**Change in volume per atom and distance to the site's neighbours across point defects in crystals that contain tellurium**

Here are change in volume per atom and distance to the site's neighbours for 8 point defects in crystals that contain tellurium. None of these are measured. They were calculated with PBE+D3(BJ) in GPAW 26.7.0.

```
crystal     crystal structure                                            defect  change in volume (%)  mean distance to neighbours (Å)
In2Te3                   R-3m                        As-doped, cell of 35 atoms                  -1.6                            2.928
Hf4TeSe6S                  Pm                         P-doped, cell of 24 atoms                  -1.7                            2.543
Mo4TeSe5S2               P3m1                                            20% Cl                  -0.3                            2.579
Sb2Te2Se                 R-3m                                             25% I                   3.0                            3.206
GaInTe2                 P-6m2                        Pb-doped, cell of 32 atoms                   0.8                            2.971
ZrHfTe2Se2               P3m1                        Ta-doped, cell of 24 atoms                  -2.0                            2.719
W3MoTe4Se4               Pmm2                                            25% Bi                   0.7                            2.916
Ga2TeS                  P-6m2  25% Zn, +1.5% biaxial strain in the (0001) plane                  -1.2                            2.544
```

As a rule, a larger change in volume per atom comes with a larger distance to the site's neighbours. The rule is not strict. The tendency does not hold for Mo4TeSe5S2 with 20% Cl and As-doped In2Te3. The change in volume per atom is -0.3 % for Mo4TeSe5S2 with 20% Cl and -1.6 % for As-doped In2Te3. The distance to the site's neighbours is 2.579 Å for Mo4TeSe5S2 with 20% Cl and 2.928 Å for As-doped In2Te3, so smaller for Mo4TeSe5S2 with 20% Cl. The largest distance to the site's neighbours in the table belongs to Sb2Te2Se with 25% I. The smallest belongs to P-doped Hf4TeSe6S.